Using UPET with PET-MAD-S 1.6, I calculated the volume per atom and density of 12 crystals of three elements, as listed below. The mean atomic mass did not need a calculation and simply followed from the chemical formula.

```
crystal           structure  mean atomic mass (u)  volume per atom (Å³)  density (g/cm³)
Ba3Al2Si2              Immm                  74.6                31.446              3.9
K3TeH                 Pm-3m                  49.2                29.942              2.7
SrSnS3     cubic perovskite                  60.5                24.841              4.0
GaInSe3                 R32                  84.3                23.621              5.9
Zr4Se3S5                 P1                  63.5                22.172              4.8
Cu2SnS3                  Cc                  57.0                19.982              4.7
Hf4AlGa              P4/nbm                 135.1                19.884             11.3
GaNi2Bi              Pmc2_1                  99.0                16.313             10.1
MgAuPd2            P4_2/mmc                 108.5                16.021             11.2
GaBP2                   R3m                  35.6                15.723              3.8
Ni2AgSn             Heusler                  86.0                14.522              9.8
W3MoSi8                C2/m                  72.7                13.313              9.1
```

Crystals with a higher density mostly had a higher mean atomic mass as well. Zr4Se3S5 and Ba3Al2Si2 did not fit this. The density of Zr4Se3S5 was higher (4.8 g/cm³ against 3.9 g/cm³), but its mean atomic mass was lower, 63.5 u against 74.6 u. The lower density of Ba3Al2Si2 despite its heavier atoms came down to volume. Each atom occupied 31.446 Å³ in Ba3Al2Si2 but only 22.172 Å³ in Zr4Se3S5, and density is mean atomic mass divided by volume per atom.